Calculated band gaps of crystals of space group P-3m1

The table lists the band gaps of 8 crystals of space group P-3m1, which we calculate with PBEsol in PySCF. The structures come from a prior relaxation with r2SCAN. We compute the mean atomic mass from the formula rather than from the simulations.

```
crystal   band gap (eV)  mean atomic mass (u)
CsAu3S2            2.01                   131
CsAu3Te2           1.98                   163
CsAu3Se2           1.89                   147
Cs3P2Br9           1.70                    84
SrCa2As2           1.49                    64
LiIrS2             1.05                    66
BaAl2C2            0.00                    43
TaCrAlC            0.00                    68
```

In most cases a larger band gap comes with a higher mean atomic mass. SrCa2As2 departs from this tendency. Its band gap is larger than that of TaCrAlC (1.49 eV against 0.00 eV), but its mean atomic mass is lower (64 u against 68 u). The 4 crystals that contain caesium have a mean band gap of 1.90 eV, and the others have one of 0.64 eV. Going down the group in the series CsAu3S2 2.01 eV, CsAu3Se2 1.89 eV, CsAu3Te2 1.98 eV, we see no steady trend in the band gap.